# Crystals of space group I422 compared by volume per atom, formation energy and density of states near the Fermi level

Using SIESTA with PBEsol, volume per atom, formation energy and density of states near the Fermi level were calculated for 13 crystals of space group I422. The table gives the results.

```
crystal,volume per atom (Å³),formation energy (eV/atom),DOS within 0.2 eV of the Fermi level (states/eV per atom)
Zr4CoAg,19.082,-0.081,1.241
Zr4CoHg,19.614,-0.175,1.235
HgRhPb4,24.749,-0.028,0.567
AgAuPb4,25.401,-0.025,0.361
NiAuPb4,23.379,0.119,0.550
Zr4CoAu,19.121,-0.306,1.240
MnFeSn4,18.771,-0.017,0.609
MnRuSn4,19.456,-0.126,0.508
AuRhPb4,23.551,-0.025,0.503
MnCoSn4,18.610,-0.028,0.726
HgPtPb4,25.629,-0.095,0.385
CoAuPb4,23.349,0.213,0.809
Zr4CoCu,17.919,-0.185,1.120
```

Between Zr4CoCu (17.919 Å³) and HgPtPb4 (25.629 Å³) lies the whole spread of volume per atom in this table. Broadly, where the volume per atom is larger, the density of states near the Fermi level is lower. Compare Zr4CoHg with MnFeSn4. The volume per atom of Zr4CoHg is 19.614 Å³, that of MnFeSn4 18.771 Å³, and yet the density of states near the Fermi level of Zr4CoHg (1.235 states/eV per atom) is higher than that of MnFeSn4 (0.609 states/eV per atom).